## Mean nearest-neighbour distances for a set of crystals that contain aluminium

Below are 14 crystals that contain aluminium. Their mean nearest-neighbour distances were calculated using CHGNet 0.3.0 as implemented in the chgnet package. The mean atomic mass follows from the formula alone and needs no calculation.

```
crystal	mean nearest-neighbour distance (Å)	mean atomic mass (u)
AlPO4 (P-42_1m)	1.74	20.3
AlGa3Sb3As (Amm2)	2.59	84.5
Al12SbAs9P2 (Pm)	2.44	49.2
AlIn2P3 (P-3m1)	2.66	58.3
Al5W (P6_322)	2.73	53.1
La2AlFeO6 (P4/mmm)	2.07	45.7
NbAlO4 (P-4m2)	1.92	30.6
TaAlO4 (R-3m)	2.02	45.3
Al3GaP4 (P-43m)	2.38	34.3
Al2NiPt (P4/mmm)	2.56	76.9
AlMoGe (P3_212)	2.65	65.2
Al6CoCu4Ir (P2/m)	2.49	55.6
TiAlNi4 (F-43m)	2.48	51.6
AlFe (CsCl type)	2.49	41.4
```

The mean atomic mass generally follows the mean nearest-neighbour distance: where one is larger, the other is usually higher. One exception is Al5W, whose mean nearest-neighbour distance of 2.73 Å is larger than the 2.56 Å of Al2NiPt, whilst its mean atomic mass, 53.1 u, is lower than 76.9 u. The mean nearest-neighbour distance ranges from 1.74 Å for AlPO4 to 2.73 Å for Al5W.